We ran SevenNet-0 calculations in SevenNet 0.13.0 on 18 crystals that contain indium, and the table shows the resulting Debye temperature and elastic constant C12.

\begin{tabular}{lrr}
\hline
crystal & elastic Debye temperature (K) & C12 (GPa) \\
\hline
Ga3InN4 (Pm-3m) & 594 & 206 \\
InCoCu (P3m1) & 291 & 164 \\
NaInSe (P4/mmm) & 138 & 12 \\
AlIn2Sb2As (P3m1) & 175 & 33 \\
ScZnInO4 (R3m) & 432 & 148 \\
YInCd2O5 (P6\_3/mmc) & 312 & 105 \\
InAs (wurtzite) & 188 & 30 \\
ScInCdO4 (R3m) & 342 & 129 \\
InNi2AgBi (P3m1) & 179 & 80 \\
InNi2Sb (P-6m2) & 234 & 103 \\
InCu2Sb (P-6m2) & 178 & 75 \\
KInPt (half-Heusler) & 181 & 21 \\
Al2Ga3InN6 (P3m1) & 577 & 127 \\
In2AsP (R3m) & 232 & 36 \\
Sc2GaInO6 (R3) & 523 & 144 \\
AlGaInN3 (I4mm) & 504 & 21 \\
Al4InN5 (R3m) & 670 & 121 \\
AlGa2InS6 (R3) & 269 & 77 \\
\hline
\end{tabular}

The Debye temperature ranges from 138 K for NaInSe up to 670 K for Al4InN5. Sorting the table by Debye temperature shows the elastic constant C12 mostly rising with it, so crystals with a higher Debye temperature usually have a higher elastic constant C12. The tendency does not hold for AlGaInN3 and InNi2AgBi. Although the Debye temperature of AlGaInN3 is higher (504 K against 179 K), its elastic constant C12 is lower than that of InNi2AgBi (21 GPa against 80 GPa).